### The Poisson's ratio, density, volume per atom and Young's modulus of crystals that contain germanium, calculated

This table holds Poisson's ratio, density, volume per atom and Young's modulus of 8 crystals that contain germanium, all worked out by calculation in LAMMPS 22 Jul 2025 with Tersoff.

| crystal | Poisson's ratio | density (g/cm³) | volume per atom (Å³) | Young's modulus (GPa) |
|---|---|---|---|---|
| Si9Ge (Cm) | 0.27 | 2.7 | 20.274 | 133.49 |
| Si7Ge3 (Cm) | 0.25 | 3.3 | 20.763 | 135.77 |
| Si9Ge5 (Cm) | 0.24 | 3.5 | 20.910 | 137.24 |
| SiGe (P-6m2) | 0.23 | 3.9 | 21.280 | 137.10 |
| SiGe (Pmm2) | 0.23 | 3.9 | 21.279 | 138.70 |
| Si3Ge5 (P-43m) | 0.22 | 4.3 | 21.600 | 139.71 |
| Si5Ge9 (R3m) | 0.22 | 4.4 | 21.651 | 138.89 |
| Si3Ge7 (R3m) | 0.22 | 4.5 | 21.805 | 138.45 |

A higher Poisson's ratio tends to go with a lower Young's modulus, though not in every case. Si9Ge5 goes against this. Its Poisson's ratio is higher than that of SiGe (P-6m2) (0.24 against 0.23), yet its Young's modulus is higher (137.24 GPa against 137.10 GPa). The Young's modulus ranges from 133.49 GPa for Si9Ge to 139.71 GPa for Si3Ge5.